Computed volume per atom and c-axis lattice thermal conductivity at 300 K of crystals that contain indium

Listed here are 8 crystals that contain indium together with their volume per atom and c-axis lattice thermal conductivity at 300 K. The calculations used PET-OMat-S+D3(BJ) as implemented in UPET 0.3.1.

```
crystal,structure,volume per atom (Å³),c-axis lattice thermal conductivity at 300 K (W/(m K))
ScInN2,R-3m,11.957,7
Al2InN3,I-4m2,11.998,50
InAlN2,R3m,12.961,68
GaIn3N4,P6_3mc,14.583,62
InAgO2,P6_3/mmc,14.990,15
Ga4In3P7,R3m,22.455,22
AlGaIn2P4,P-4m2,22.734,28
AlInAs2,P-4m2,25.452,17
```

C-axis lattice thermal conductivity at 300 K ranges from 7 W/(m K) for ScInN2 up to 68 W/(m K) for InAlN2. The c-axis lattice thermal conductivity at 300 K and the volume per atom of these crystals vary independently, as far as the table shows.